For this sheet I ran PET-OMat-S calculations in UPET 0.3.1 on 14 crystals of space group R-3m. The table gives the resulting elastic constant C33 and elastic constant C13. I did not calculate the mean atomic mass. It is fixed by the chemical formula alone.

```json
[
  {"crystal": "HfTi6C7", "C33 (GPa)": 438, "C13 (GPa)": 135.85, "mean atomic mass (u)": 39.27},
  {"crystal": "ZnFe2Co4Si", "C33 (GPa)": 383, "C13 (GPa)": 112.00, "mean atomic mass (u)": 55.11},
  {"crystal": "Fe4Ni2Cu", "C33 (GPa)": 320, "C13 (GPa)": 73.40, "mean atomic mass (u)": 57.76},
  {"crystal": "Mn2Fe3Co3", "C33 (GPa)": 298, "C13 (GPa)": 88.63, "mean atomic mass (u)": 56.78},
  {"crystal": "TiCdN2", "C33 (GPa)": 293, "C13 (GPa)": 99.00, "mean atomic mass (u)": 47.07},
  {"crystal": "Ni2Cu5", "C33 (GPa)": 286, "C13 (GPa)": 94.93, "mean atomic mass (u)": 62.16},
  {"crystal": "Al2Co2Ag", "C33 (GPa)": 252, "C13 (GPa)": 71.97, "mean atomic mass (u)": 55.94},
  {"crystal": "TiNbAl2", "C33 (GPa)": 238, "C13 (GPa)": 63.09, "mean atomic mass (u)": 48.68},
  {"crystal": "Ti2Fe4PbC", "C33 (GPa)": 198, "C13 (GPa)": 72.96, "mean atomic mass (u)": 67.29},
  {"crystal": "TiMoSi2", "C33 (GPa)": 168, "C13 (GPa)": 114.17, "mean atomic mass (u)": 50.00},
  {"crystal": "ZrSn3S8", "C33 (GPa)": 75, "C13 (GPa)": 15.77, "mean atomic mass (u)": 58.65},
  {"crystal": "Ca2PBr", "C33 (GPa)": 54, "C13 (GPa)": 16.63, "mean atomic mass (u)": 47.76},
  {"crystal": "LiVTe2", "C33 (GPa)": 44, "C13 (GPa)": 23.88, "mean atomic mass (u)": 78.27},
  {"crystal": "Na6SeC", "C33 (GPa)": 7, "C13 (GPa)": 5.30, "mean atomic mass (u)": 28.62}
]
```

The elastic constant C33 ranges from 7 GPa for Na6SeC up to 438 GPa for HfTi6C7. In most cases, the crystal with the higher elastic constant C13 also has the higher elastic constant C33.

Not every pair follows this. For TiMoSi2 the elastic constant C13 is 114.17 GPa and for Fe4Ni2Cu it is 73.40 GPa, so TiMoSi2 has the higher elastic constant C13, yet the elastic constant C33 of TiMoSi2, 168 GPa, is lower than that of Fe4Ni2Cu, 320 GPa. The elastic constant C13 is nearly the same for ZnFe2Co4Si and TiMoSi2 (112.00 GPa and 114.17 GPa), yet their elastic constants C33 differ clearly: 383 GPa and 168 GPa.